Calculated values of the effective hole mass, volume per atom and effective electron mass are reported for 6 crystals of space group Amm2. GPAW 26.7.0 was used throughout, with PBE as the method. The values of the mean atomic mass follow from the formula of each crystal and are not computed quantities.

\begin{tabular}{lrrrr}
\hline
crystal & hole mass (mₑ) & volume per atom (Å³) & electron mass (mₑ) & mean atomic mass (u) \\
\hline
MgTa2SnO8 & 1.5 & 14.12 & 1.037 & 52.74 \\
ZrGeO3 & 0.9 & 14.42 & 0.592 & 42.37 \\
AlGa2BN4 & 0.4 & 10.16 & 0.258 & 29.16 \\
Zn3CdS4 & 0.4 & 21.54 & 0.155 & 54.60 \\
Al4SbP3 & 0.3 & 22.99 & 0.306 & 40.33 \\
Zn3CdSe4 & 0.2 & 25.00 & 0.080 & 78.05 \\
\hline
\end{tabular}

A tendency for the volume per atom to be smaller in crystals whose effective hole mass is larger can be seen in the table. A deviation is observed for ZrGeO3 compared with AlGa2BN4. Its effective hole mass is larger (0.9 mₑ against 0.4 mₑ), but its volume per atom (14.42 Å³) is larger than that of AlGa2BN4 (10.16 Å³). The largest volume per atom in the table is found for Zn3CdSe4 (25.00 Å³), and the smallest for AlGa2BN4 (10.16 Å³).